Calculated Poisson's ratio and volume per atom for crystals of space group Cm

This table gives calculated values of the Poisson's ratio and volume per atom for 13 crystals of space group Cm, obtained with GFN1-xTB in tblite 0.8.0. The mean atomic mass is not a calculated result. It follows directly from the chemical formula.

<table>
<tr><th>crystal</th><th>Poisson's ratio</th><th>volume per atom (Å³)</th><th>mean atomic mass (u)</th></tr>
<tr><td>Ga5SbAs4</td><td>0.286</td><td>25.00</td><td>77</td></tr>
<tr><td>Al3Ga3AsP5</td><td>0.267</td><td>21.99</td><td>43</td></tr>
<tr><td>Al5Ga3As4P4</td><td>0.295</td><td>23.45</td><td>48</td></tr>
<tr><td>ZrNbMo4S12</td><td>0.313</td><td>17.81</td><td>53</td></tr>
<tr><td>NbSi3Ge2C2</td><td>0.321</td><td>15.35</td><td>43</td></tr>
<tr><td>Al4As2PN</td><td>0.300</td><td>18.85</td><td>38</td></tr>
<tr><td>In6As5P</td><td>0.388</td><td>27.82</td><td>91</td></tr>
<tr><td>AlGaIn2AsP3</td><td>0.315</td><td>23.74</td><td>62</td></tr>
<tr><td>Ga6SbAs5</td><td>0.284</td><td>24.86</td><td>76</td></tr>
<tr><td>Al5GaAs4P2</td><td>0.296</td><td>21.76</td><td>47</td></tr>
<tr><td>Si3GeSn2</td><td>0.323</td><td>25.47</td><td>66</td></tr>
<tr><td>Al6Ga2As7P</td><td>0.302</td><td>22.11</td><td>54</td></tr>
<tr><td>Al2Ga2InAsP4</td><td>0.286</td><td>22.61</td><td>51</td></tr>
</table>

Of the crystals listed, In6As5P has the highest Poisson's ratio, 0.388, and Al3Ga3AsP5 has the lowest, 0.267. Sorted by mean atomic mass, the crystals show no systematic order in Poisson's ratio. The mean Poisson's ratio is 0.291 for the 8 crystals that contain gallium and 0.329 for all others.